For 7 crystals of three elements, the lattice thermal conductivity at 300 K and elastic constant C44 given here were calculated with PBEsol, using the unnamed plane-wave code.

| crystal | structure | lattice thermal conductivity at 300 K (W/(m K)) | C44 (GPa) |
|---|---|---|---|
| ScIn5N6 | P3m1 | 59.29 | 48.0 |
| MgSiO3 | R3c | 19.32 | 139.6 |
| Ga7InSb8 | F-43m | 16.78 | 33.1 |
| Ga3In2P5 | R3m | 27.71 | 36.3 |
| Hg6SeS5 | P3m1 | 0.82 | 12.9 |
| MgHg2Te3 | P3m1 | 1.71 | 10.8 |
| Ga7Sb3As4 | R3m | 15.51 | 32.0 |

In general, a higher lattice thermal conductivity at 300 K goes together with a higher elastic constant C44 in this set, although the relation is not strict. ScIn5N6 and MgSiO3 illustrate that the relation is not strict: ScIn5N6 has the higher lattice thermal conductivity at 300 K of the two (59.29 W/(m K) against 19.32 W/(m K)), yet the lower elastic constant C44 (48.0 GPa against 139.6 GPa). The elastic constant C44 ranges from 10.8 GPa for MgHg2Te3 to 139.6 GPa for MgSiO3.